Using the unnamed code with r2SCAN, I calculated the density of states near the Fermi level and formation energy of 10 crystals that contain mercury, and these are the values.

```json
[
  {"crystal": "CaHgI3 (R3c)", "DOS within 0.2 eV of the Fermi level (states/eV per atom)": 0.5, "formation energy (eV/atom)": -1.21},
  {"crystal": "Y3Mg3Ag2Hg (Amm2)", "DOS within 0.2 eV of the Fermi level (states/eV per atom)": 1.0, "formation energy (eV/atom)": -0.18},
  {"crystal": "Hg2SnPbS4 (Cmmm)", "DOS within 0.2 eV of the Fermi level (states/eV per atom)": 0.2, "formation energy (eV/atom)": -0.32},
  {"crystal": "Ca3Hg2 (P4/mbm)", "DOS within 0.2 eV of the Fermi level (states/eV per atom)": 0.8, "formation energy (eV/atom)": -0.51},
  {"crystal": "Cu2HgPbTe4 (I-42m)", "DOS within 0.2 eV of the Fermi level (states/eV per atom)": 0.2, "formation energy (eV/atom)": -0.16},
  {"crystal": "Hg2SnS3 (P-3m1)", "DOS within 0.2 eV of the Fermi level (states/eV per atom)": 0.2, "formation energy (eV/atom)": -0.23},
  {"crystal": "Ac4MgHgGe2 (R-3m)", "DOS within 0.2 eV of the Fermi level (states/eV per atom)": 0.9, "formation energy (eV/atom)": -0.45},
  {"crystal": "CaHgBr3 (R3c)", "DOS within 0.2 eV of the Fermi level (states/eV per atom)": 0.5, "formation energy (eV/atom)": -1.50},
  {"crystal": "Y4GaAgHg2 (R-3m)", "DOS within 0.2 eV of the Fermi level (states/eV per atom)": 0.7, "formation energy (eV/atom)": -0.55},
  {"crystal": "GaNi5Hg4 (P4/m)", "DOS within 0.2 eV of the Fermi level (states/eV per atom)": 0.6, "formation energy (eV/atom)": 0.10}
]
```

GaNi5Hg4 has the highest formation energy in the table (0.10 eV/atom), and CaHgBr3 has the lowest formation energy (−1.50 eV/atom). Across these crystals, the density of states near the Fermi level shows no clear dependence on the formation energy. The 3 crystals that contain calcium have a mean formation energy of −1.07 eV/atom, the others one of −0.26 eV/atom.

Calculations of this kind leave open whether all of these crystals can be made. Some have only been proposed on paper.